Here we have 15 crystals of three elements, and the table gives their maximum atomic spin moment and density of states near the Fermi level as we calculate them with r2SCAN in the unnamed code. The structures we start from come out of an earlier relaxation with PBEsol, not with the method used here.

```
crystal            max. spin moment of an atom (μB)  DOS within 0.2 eV of the Fermi level (states/eV per atom)
TaMnB2 (Amm2)                                  2.39                                                        0.3
Ti3CrN4 (C2/m)                                 1.98                                                        0.4
Sr2CrO4 (I4/mmm)                               1.64                                                        0.4
BaCo2As2 (I4/mmm)                              0.57                                                        0.6
Co3Ni4Cu3 (P3m1)                               2.00                                                        0.7
Al2CoIr (P4/mmm)                               0.61                                                        0.2
CoNiW4 (R-3m)                                  1.27                                                        0.8
ThMnSe3 (Cmcm)                                 4.26                                                        0.0
NiCuAg (P3m1)                                  0.50                                                        0.6
CoIrW (Imma)                                   1.50                                                        0.9
In2Co3Te2 (R-3m)                               1.41                                                        0.4
BiFeO3 (R3c)                                   3.73                                                        0.3
VMnB (Fmmm)                                    1.32                                                        0.7
Co2RhRu2 (R3m)                                 1.98                                                        1.1
SmMn2Si2 (I4/mmm)                              5.37                                                        1.3
```

Of all these crystals, NiCuAg shows the smallest maximum atomic spin moment at 0.50 μB, while SmMn2Si2 reaches 5.37 μB, the largest maximum atomic spin moment here. We find no clear link between density of states near the Fermi level and maximum atomic spin moment across this table. Group the 4 crystals that contain manganese together, and their mean maximum atomic spin moment comes to 3.33 μB. The rest come to 1.56 μB.